Table of calculated mean nearest-neighbour distances for crystals of space group P3m1

For 17 crystals of space group P3m1, the mean nearest-neighbour distances were calculated with PBEsol using VASP 6.6.1. The results are collected in the following table. The column for mean atomic mass is computed from the formula of each crystal and is independent of the method used.

| crystal | mean nearest-neighbour distance (Å) | mean atomic mass (u) |
|---|---|---|
| CdCu2HgS4 | 2.3310 | 71 |
| AlGa2In3P6 | 2.4167 | 58 |
| Si5Pb3 | 2.4769 | 95 |
| NbAlC2 | 2.0519 | 36 |
| MgNiCu | 2.5405 | 49 |
| SiSnC | 2.0712 | 53 |
| Ga8Sb3As4N | 2.4114 | 77 |
| Al5Ga5P2C6 | 2.0546 | 34 |
| BaMg2AsP | 2.7670 | 58 |
| TiNbN2 | 1.9580 | 42 |
| In3Cd5 | 3.1134 | 113 |
| BeSnSeS | 2.3622 | 60 |
| YAuSe2 | 2.6690 | 111 |
| TaW | 2.7250 | 182 |
| TaWMo3N5 | 2.1636 | 72 |
| Mn5HgTe4Se2 | 2.6138 | 95 |
| InB3P2N2 | 1.8313 | 30 |

The mean nearest-neighbour distance ranges from 1.8313 Å for InB3P2N2 to 3.1134 Å for In3Cd5. In general, the mean nearest-neighbour distance is larger where the mean atomic mass is higher, with some exceptions. Not every pair follows the trend, however. TaWMo3N5 has a higher mean atomic mass than MgNiCu, with 72 u compared with 49 u, but its mean nearest-neighbour distance of 2.1636 Å is smaller than the 2.5405 Å of MgNiCu.